**Comparing crystals of space group R3 by band gaps**

Below you will find 8 crystals of space group R3. Their band gaps were calculated with evGW@r2SCAN, and VASP was the program used. The structures used here were relaxed beforehand with a different method, r2SCAN. The column with the mean atomic mass is worked out from the formula and is not an output of the calculations.

| crystal | mean atomic mass (u) | band gap (eV) |
|---|---|---|
| AlIn6Sb7 | 112 | 0.37 |
| In6BSb7 | 111 | 0.27 |
| TaNbAg2O6 | 59 | 3.94 |
| Mg2GeSnS6 | 43 | 2.57 |
| Na2TaNbO6 | 42 | 4.98 |
| Li2TaNbO6 | 38 | 5.97 |
| TaNbH2O6 | 37 | 3.99 |
| Mg2GeSnO6 | 34 | 6.42 |

Among these crystals, Mg2GeSnO6 has the largest band gap (6.42 eV). The smallest value, 0.27 eV, is found for In6BSb7. As a general pattern, the band gap tends to be smaller where the mean atomic mass is higher. Some crystals may not follow it. Exceptions do occur, such as AlIn6Sb7 compared with In6BSb7. With 112 u against 111 u, AlIn6Sb7 has the higher mean atomic mass, but its band gap (0.37 eV) is larger than that of In6BSb7 (0.27 eV).